# Ionisation energy, electron affinity and band gap of films that contain antimony

Using VASP 6.6.1 at the MS2 level, we obtained the ionisation energy, electron affinity and band gap of 11 films that contain antimony, as listed below. The crystal structures used here had previously been relaxed with PBEsol.

```
crystal,crystal structure,film,ionisation energy (eV),electron affinity (eV),band gap (eV)
Al6SbAs3P2(010),Cm,18.1 Å,5.36,4.40,0.961
Ge15Sb2N18(0001),–,"8 Å, Sb at the surface",5.28,4.44,0.839
Al2SbAs(11-20),P3m1,10.4 Å,5.23,3.95,1.277
AlSb(11-20),wurtzite,10.9 Å,5.23,3.87,1.355
AlIn2SbAs2(11-20),P3m1,8.7 Å,5.11,3.96,1.151
Sb4Te5Se(010),C2/m,4.2 Å,5.02,3.66,1.361
In3SbAsP(11-20),P3m1,6.5 Å,5.01,4.60,0.418
InAlSb2(11-20),R3m,9.0 Å,4.94,4.03,0.902
LiSbTe2(11-20),R-3m,8.5 Å,4.71,4.03,0.683
GaInSb2(11-20),R3m,8.9 Å,4.68,3.95,0.729
NaSbTe2(11-20),R-3m,10.9 Å,4.56,3.97,0.586
```

Crystals with a larger band gap tend to have a smaller electron affinity. One departure from this trend involves Al6SbAs3P2(010) and GaInSb2(11-20): although the band gap of Al6SbAs3P2(010) is larger (0.961 eV versus 0.729 eV), its electron affinity, 4.40 eV, is larger than that of GaInSb2(11-20), 3.95 eV. A mean electron affinity of 3.89 eV is found for the 3 crystals that contain tellurium, and one of 4.15 eV for all others.